## Computed formation energy and band gap across crystals of space group C2/m that contain fluorine

For 14 crystals of space group C2/m that contain fluorine, we calculated formation energy and band gap with PBEsol, using Quantum ESPRESSO 7.5. The results are given in the following table. Note on the table: the mean atomic mass follows from the formula and is not an output of the calculations.

```json
[
  {"crystal": "Co2NF", "formation energy (eV/atom)": -0.354, "mean atomic mass (u)": 38, "band gap (eV)": 0.0},
  {"crystal": "LiAgF", "formation energy (eV/atom)": -1.587, "mean atomic mass (u)": 45, "band gap (eV)": 0.0},
  {"crystal": "Li2HF", "formation energy (eV/atom)": -1.691, "mean atomic mass (u)": 8, "band gap (eV)": 4.8},
  {"crystal": "InCuF4", "formation energy (eV/atom)": -1.919, "mean atomic mass (u)": 42, "band gap (eV)": 0.2},
  {"crystal": "Zn3CoF8", "formation energy (eV/atom)": -2.126, "mean atomic mass (u)": 34, "band gap (eV)": 0.3},
  {"crystal": "LiIn2CuF8", "formation energy (eV/atom)": -2.282, "mean atomic mass (u)": 38, "band gap (eV)": 0.0},
  {"crystal": "Mg3CdH2F6", "formation energy (eV/atom)": -2.430, "mean atomic mass (u)": 25, "band gap (eV)": 4.8},
  {"crystal": "Li4AgF5", "formation energy (eV/atom)": -2.502, "mean atomic mass (u)": 23, "band gap (eV)": 2.7},
  {"crystal": "Be3CdF8", "formation energy (eV/atom)": -2.711, "mean atomic mass (u)": 24, "band gap (eV)": 5.2},
  {"crystal": "ZrIn2F6", "formation energy (eV/atom)": -2.806, "mean atomic mass (u)": 48, "band gap (eV)": 2.7},
  {"crystal": "Mg3HgF8", "formation energy (eV/atom)": -2.972, "mean atomic mass (u)": 35, "band gap (eV)": 3.2},
  {"crystal": "CaCdF4", "formation energy (eV/atom)": -3.066, "mean atomic mass (u)": 38, "band gap (eV)": 4.2},
  {"crystal": "Mg3CdF8", "formation energy (eV/atom)": -3.176, "mean atomic mass (u)": 28, "band gap (eV)": 5.2},
  {"crystal": "Mg3ZnF8", "formation energy (eV/atom)": -3.232, "mean atomic mass (u)": 24, "band gap (eV)": 5.7}
]
```

The band gap and the formation energy tend to move in opposite directions: a larger band gap usually comes with a lower formation energy. Against this trend, Li2HF has a larger band gap than Li4AgF5 (4.8 eV versus 2.7 eV), and still the formation energy of Li2HF is higher: -1.691 eV/atom against -2.502 eV/atom. The comparison of Mg3CdH2F6 with ZrIn2F6 also runs against the tendency. Although the band gap of Mg3CdH2F6 is larger (4.8 eV against 2.7 eV), its formation energy of -2.430 eV/atom is higher than the -2.806 eV/atom found for ZrIn2F6. At the upper end of the formation energy column stands Co2NF with -0.354 eV/atom. At the lower end stands Mg3ZnF8 with -3.232 eV/atom.